What follows is a table of density of states near the Fermi level, mean nearest-neighbour distance and work function for 14 films that contain tantalum, computed with PBEsol in GPAW.

| crystal | crystal structure | film | DOS within 0.2 eV of the Fermi level (states/eV per atom) | mean nearest-neighbour distance (Å) | work function (eV) |
|---|---|---|---|---|---|
| Ta4WC5(010) | Immm | 8.8 Å | 0.48 | 2.115 | 3.70 |
| TaSi3C4(11-20) | P3m1 | 4.7 Å | 0.22 | 1.854 | 4.70 |
| TaNb2(001) | – | 10 Å, Ta at the surface | 0.88 | 2.756 | 3.81 |
| TaNb3O8(010) | Cmmm | 7.0 Å | 0.67 | 1.937 | 3.97 |
| TaW2Mo2(100) | C2/m | 19.4 Å | 0.61 | 2.669 | 4.43 |
| TaMo(010) | Cmmm | 6.9 Å | 0.95 | 2.721 | 4.84 |
| TaWMo(110) | I4mm | 11.2 Å | 0.71 | 2.682 | 4.70 |
| Ta5NbC6(100) | C2/m | 14.2 Å | 0.39 | 2.176 | 4.20 |
| TaB(001) | Cmcm | 4.7 Å | 0.38 | 2.065 | 3.97 |
| Ta3Ga2Si3Ge(001) | – | 13 Å, Ga at the surface | 0.45 | 2.600 | 4.12 |
| Ta4W2C3(10-10) | – | 8 Å, W at the surface | 0.62 | 2.117 | 4.12 |
| TaNbAsP(010) | Imm2 | 10.2 Å | 0.56 | 2.512 | 4.67 |
| Ta2Nb3WC6(100) | C2/m | 9.4 Å | 0.39 | 2.144 | 4.15 |
| TiTa2(110) | – | 14 Å, Ti at the surface | 1.55 | 2.745 | 4.10 |

TaNb2(001) has the largest mean nearest-neighbour distance here (2.756 Å), and TaSi3C4(11-20) the smallest (1.854 Å). Crystals with a higher density of states near the Fermi level mostly have a larger mean nearest-neighbour distance as well, though not in every case. Not every crystal follows the trend. For TaNb3O8(010) the density of states near the Fermi level is 0.67 states/eV per atom, higher than the 0.39 states/eV per atom of Ta5NbC6(100), and still its mean nearest-neighbour distance (1.937 Å) is smaller than that of Ta5NbC6(100) (2.176 Å). TaW2Mo2(100) and Ta4W2C3(10-10) have nearly the same density of states near the Fermi level (0.61 states/eV per atom and 0.62 states/eV per atom), yet their mean nearest-neighbour distance differs clearly, 2.669 Å against 2.117 Å.